## Band gap and electron affinity for a set of films with (110) faces

Here you find 10 films with (110) faces. For each of them, the band gap and electron affinity were calculated with SCAN in VASP 6.6.1, and the table shows the results. Note the two steps: the structures were relaxed with r2SCAN, and the properties were calculated afterwards with a different method.

```
crystal        crystal structure             film  band gap (eV)  electron affinity (eV)
TlCuSe2(110)               I-42d            8.3 Å           0.25                   4.811
GaAs(110)            zinc blende           22.0 Å           0.99                   4.081
SiC(110)             zinc blende  9.2 Å, H-capped           2.40                   2.872
InAgSe2(110)               I-42d            4.3 Å           2.20                   3.931
CdGeAs2(110)               I-42d            8.6 Å           0.74                   4.436
CsCl(110)              CsCl type           14.1 Å           5.14                   0.545
HgSe(110)            zinc blende            4.3 Å           1.25                   4.274
SrCaOsH6(110)              F-43m           10.4 Å           2.28                   1.805
SrCl2(110)              fluorite           12.2 Å           5.26                   1.178
TiO2(110)                 rutile           13.0 Å           2.40                   5.347
```

As a tendency, a crystal with a larger band gap has a smaller electron affinity. Not every pair fits. Take TiO2(110) (band gap 2.40 eV, electron affinity 5.347 eV) and GaAs(110) (band gap 0.99 eV, electron affinity 4.081 eV): TiO2(110) has the larger band gap, yet its electron affinity is larger. On average, the electron affinity is 4.339 eV for the 3 crystals that contain selenium. For the remaining crystals it is 2.895 eV.